**Computed formation energy, density and mean nearest-neighbour distance of crystals that contain lanthanum**

The table lists the formation energy, density and mean nearest-neighbour distance of 8 crystals that contain lanthanum, calculated with MACE-MPA-0 in MACE 0.3.16.

\begin{tabular}{lrrrr}
\hline
crystal & structure & formation energy (eV/atom) & density (g/cm³) & mean nearest-neighbour distance (Å) \\
\hline
K2LaNdO4 & I-4m2 & -2.67 & 4.91 & 2.425 \\
LaAlSi & I4\_1md & -0.68 & 4.70 & 2.732 \\
LaYO3 & P-3m1 & -3.60 & 6.02 & 2.363 \\
La3Sc & Imm2 & 0.06 & 5.67 & 3.520 \\
BaLa3As3S & P-6m2 & -1.45 & 4.88 & 2.958 \\
LaNi2B2C & I4/mmm & -0.47 & 6.80 & 1.903 \\
KLaRu2O6 & P4/mmm & -1.84 & 6.20 & 2.141 \\
La4Hf3O12 & R-3 & -3.69 & 8.14 & 2.145 \\
\hline
\end{tabular}

- At 8.14 g/cm³, the density of La4Hf3O12 is the highest in the set. LaAlSi has the lowest, 4.70 g/cm³.
- The density and the mean nearest-neighbour distance mostly move in opposite directions across the table.
- Compare La3Sc and LaAlSi. The density of La3Sc is higher, 5.67 g/cm³ against 4.70 g/cm³, yet its mean nearest-neighbour distance of 3.520 Å is larger than the 2.732 Å of LaAlSi.